This table summarises the formation energy and mean nearest-neighbour distance of 8 crystals that contain cobalt. The values are not measured but were calculated with LDA in VASP.

```
crystal      structure  formation energy (eV/atom)  mean nearest-neighbour distance (Å)
Zr12MnCoTe4      P-62m                     -0.6173                                 2.76
HfCo6Si2Ge4      P-6m2                     -0.5370                                 2.38
Co2NiRuSi8      I4/mmm                     -0.5204                                 2.31
Co2NiPtGe4          Pm                     -0.4014                                 2.35
Al8Co3            C2/m                     -0.2998                                 2.54
MnCoAs          P4/nmm                     -0.2207                                 2.32
TaCo3CuW           R3m                     -0.0640                                 2.43
CoRh             Fd-3m                      0.1070                                 2.56
```

Comparing the formation energy with the mean nearest-neighbour distance across the table reveals no consistent pattern. Within this set, the largest mean nearest-neighbour distance belongs to Zr12MnCoTe4 (2.76 Å), while the smallest mean nearest-neighbour distance is found for Co2NiRuSi8 (2.31 Å).